The table lists maximum atomic spin moment and surface energy for 11 films with (001) faces, calculated at the PBEsol level with VASP.

```json
[
  {"crystal": "EuTe(001)", "crystal structure": "rock salt", "film": "6.4 Å", "max. spin moment of an atom (μB)": 6.64, "surface energy (J/m²)": 0.403},
  {"crystal": "MnO(001)", "crystal structure": "rock salt", "film": "6.5 Å", "max. spin moment of an atom (μB)": 4.26, "surface energy (J/m²)": 0.619},
  {"crystal": "CrF2(001)", "crystal structure": "P2_1/c", "film": "7.1 Å", "max. spin moment of an atom (μB)": 3.74, "surface energy (J/m²)": 0.884},
  {"crystal": "Cr3Se4(001)", "crystal structure": "C2/m", "film": "11.2 Å", "max. spin moment of an atom (μB)": 3.37, "surface energy (J/m²)": 1.222},
  {"crystal": "LaMnSi2(001)", "crystal structure": "Cmcm", "film": "6.0 Å", "max. spin moment of an atom (μB)": 2.83, "surface energy (J/m²)": 1.553},
  {"crystal": "FeCo2(001)", "crystal structure": "Cmcm", "film": "6.1 Å", "max. spin moment of an atom (μB)": 2.66, "surface energy (J/m²)": 2.417},
  {"crystal": "CrB(001)", "crystal structure": "Cmcm", "film": "5.8 Å", "max. spin moment of an atom (μB)": 1.26, "surface energy (J/m²)": 4.301},
  {"crystal": "SrNiO2(001)", "crystal structure": "Cmcm", "film": "7.4 Å", "max. spin moment of an atom (μB)": 1.22, "surface energy (J/m²)": 1.025},
  {"crystal": "VO2(001)", "crystal structure": "P4_2/mnm", "film": "5.6 Å", "max. spin moment of an atom (μB)": 1.10, "surface energy (J/m²)": 1.247},
  {"crystal": "Ni2Pd(001)", "crystal structure": "C2/c", "film": "4.2 Å", "max. spin moment of an atom (μB)": 0.80, "surface energy (J/m²)": 1.919},
  {"crystal": "Ni2Pt(001)", "crystal structure": "Immm", "film": "11.6 Å", "max. spin moment of an atom (μB)": 0.79, "surface energy (J/m²)": 2.323}
]
```

Among these crystals, the highest surface energy belongs to CrB(001) and the lowest surface energy to EuTe(001). A larger maximum atomic spin moment generally goes with a lower surface energy across these crystals. LaMnSi2(001) and SrNiO2(001) go against this tendency: LaMnSi2(001) has the larger maximum atomic spin moment (2.83 μB against 1.22 μB), yet its surface energy is higher (1.553 J/m² against 1.025 J/m²).